Volume per atom, band gap and formation energy of crystals of space group C2/m

Listed below are 9 crystals of space group C2/m with their volume per atom, band gap and formation energy, each worked out in the unnamed code with HSE06.

| crystal | volume per atom (Å³) | band gap (eV) | formation energy (eV/atom) |
|---|---|---|---|
| Zr3TiNb2N6 | 11.0 | 0.0 | -1.55 |
| Sc3Ga4InO12 | 11.1 | 4.4 | -2.58 |
| Ca3Zr2HfN6 | 13.1 | 1.4 | -1.62 |
| Fe2Ni4Pt3 | 13.2 | 0.0 | -0.37 |
| ZnCdHgO3 | 13.4 | 1.6 | -0.87 |
| Y2ScCu3O6 | 14.4 | 3.8 | -2.53 |
| Ba2YTaO6 | 15.0 | 5.1 | -3.30 |
| TaAg5 | 17.5 | 0.0 | 0.25 |
| YS2 | 22.8 | 2.9 | -1.97 |

The formation energy ranges from -3.30 eV/atom for Ba2YTaO6 up to 0.25 eV/atom for TaAg5. A higher formation energy mostly goes with a smaller band gap in this table, although the trend is not strict. Not all crystals follow this pattern. The formation energy is higher for ZnCdHgO3 (-0.87 eV/atom) than for Zr3TiNb2N6 (-1.55 eV/atom), whereas the band gap of ZnCdHgO3 (1.6 eV) is larger than that of Zr3TiNb2N6 (0.0 eV).